## Table of density of states near the Fermi level and work function for films with (110) faces

Calculations with WC, performed in SIESTA 5.4.2, provide the density of states near the Fermi level and work function of the 15 films with (110) faces shown below. The calculations start from structures previously relaxed with r2SCAN.

```json
[
  {"crystal": "VRh8(110)", "crystal structure": "I4/mmm", "film": "11.3 Å", "DOS within 0.2 eV of the Fermi level (states/eV per atom)": 1.351, "work function (eV)": 4.8},
  {"crystal": "YHg(110)", "crystal structure": "CsCl type", "film": "15.6 Å", "DOS within 0.2 eV of the Fermi level (states/eV per atom)": 1.152, "work function (eV)": 2.8},
  {"crystal": "NbMo(110)", "crystal structure": "CsCl type", "film": "13.6 Å", "DOS within 0.2 eV of the Fermi level (states/eV per atom)": 0.824, "work function (eV)": 4.2},
  {"crystal": "V3GeN(110)", "crystal structure": "Cmcm", "film": "11.5 Å", "DOS within 0.2 eV of the Fermi level (states/eV per atom)": 0.824, "work function (eV)": 3.4},
  {"crystal": "TiTaRu2(110)", "crystal structure": "P4/mmm", "film": "4.3 Å", "DOS within 0.2 eV of the Fermi level (states/eV per atom)": 0.789, "work function (eV)": 4.2},
  {"crystal": "Nb2Cr2CN(110)", "crystal structure": "P4mm", "film": "8.6 Å", "DOS within 0.2 eV of the Fermi level (states/eV per atom)": 0.623, "work function (eV)": 4.0},
  {"crystal": "In2Ge(110)", "crystal structure": "antifluorite", "film": "11.9 Å", "DOS within 0.2 eV of the Fermi level (states/eV per atom)": 0.564, "work function (eV)": 4.0},
  {"crystal": "AlGaNi2(110)", "crystal structure": "Heusler", "film": "6.1 Å", "DOS within 0.2 eV of the Fermi level (states/eV per atom)": 0.527, "work function (eV)": 4.7},
  {"crystal": "NbWGe4(110)", "crystal structure": "C2/m", "film": "12.4 Å", "DOS within 0.2 eV of the Fermi level (states/eV per atom)": 0.482, "work function (eV)": 4.7},
  {"crystal": "NbVO4(110)", "crystal structure": "I4_1md", "film": "7.0 Å", "DOS within 0.2 eV of the Fermi level (states/eV per atom)": 0.456, "work function (eV)": 4.9},
  {"crystal": "PdAsSe(110)", "crystal structure": "P2_13", "film": "8.6 Å", "DOS within 0.2 eV of the Fermi level (states/eV per atom)": 0.427, "work function (eV)": 5.1},
  {"crystal": "ZrTiNbN3(110)", "crystal structure": "I4mm", "film": "6.6 Å", "DOS within 0.2 eV of the Fermi level (states/eV per atom)": 0.424, "work function (eV)": 2.5},
  {"crystal": "SrCu2Sb2(110)", "crystal structure": "P4/nmm", "film": "4.5 Å", "DOS within 0.2 eV of the Fermi level (states/eV per atom)": 0.413, "work function (eV)": 3.8},
  {"crystal": "PdSn4(110)", "crystal structure": "Ccce", "film": "11.2 Å", "DOS within 0.2 eV of the Fermi level (states/eV per atom)": 0.395, "work function (eV)": 4.0},
  {"crystal": "PtSi(110)", "crystal structure": "Pnma", "film": "6.1 Å", "DOS within 0.2 eV of the Fermi level (states/eV per atom)": 0.377, "work function (eV)": 4.8}
]
```

Of the crystals listed, PdAsSe(110) has the largest work function, at 5.1 eV, and ZrTiNbN3(110) has the smallest, at 2.5 eV. A trend linking the work function to the density of states near the Fermi level cannot be discerned among these values. Taken as a group, the 3 crystals that contain nitrogen average 3.3 eV in work function. The others average 4.3 eV.